**Calculated mean nearest-neighbour distance and density of crystals of space group Pmm2 that contain oxygen**

The following table gives calculated mean nearest-neighbour distance and density for 19 crystals of space group Pmm2 that contain oxygen. The calculations used SevenNet-l3i5 as implemented in SevenNet. The mean atomic mass is not a calculated result but follows directly from the chemical formula. The results say nothing about whether all of these crystals can be produced, and some are purely hypothetical.

```
crystal         mean nearest-neighbour distance (Å)  density (g/cm³)  mean atomic mass (u)
Na5In3O4                                       2.27             3.90                    44
BaSn2PbO6                                      2.21             7.75                    68
Sr2ZrSnO6                                      2.20             5.55                    48
ZrHfNb2O8                                      2.19             7.37                    49
BaSr3Sn4O12                                    2.18             6.31                    53
SrHf2PbO6                                      2.17             8.61                    75
SnPbBi2O6                                      2.16             8.00                    84
ZnCd3O4                                        2.15             6.43                    58
Ba3ZrTi2O9                                     2.14             5.81                    50
KNaTa2O6                                       2.13             6.70                    52
Sr2TaBiO6                                      2.12             6.42                    66
Rb2TaNbO6                                      2.11             6.37                    54
ZrHfGe2O6                                      2.07             5.91                    51
ZrHf2NbO8                                      2.06             8.11                    56
Hf2TaGeO8                                      2.00             9.03                    62
ZrHf2SiO8                                      1.99             7.72                    50
LiAlSn2O6                                      1.97             4.84                    37
Hf3SiGe2Sn2O16                                 1.94             7.31                    50
CrW3O12                                        1.82             5.86                    50
```

The mean nearest-neighbour distance ranges from 1.82 Å for CrW3O12 to 2.27 Å for Na5In3O4. In these crystals, the mean atomic mass and the mean nearest-neighbour distance do not appear to be related in any clear way.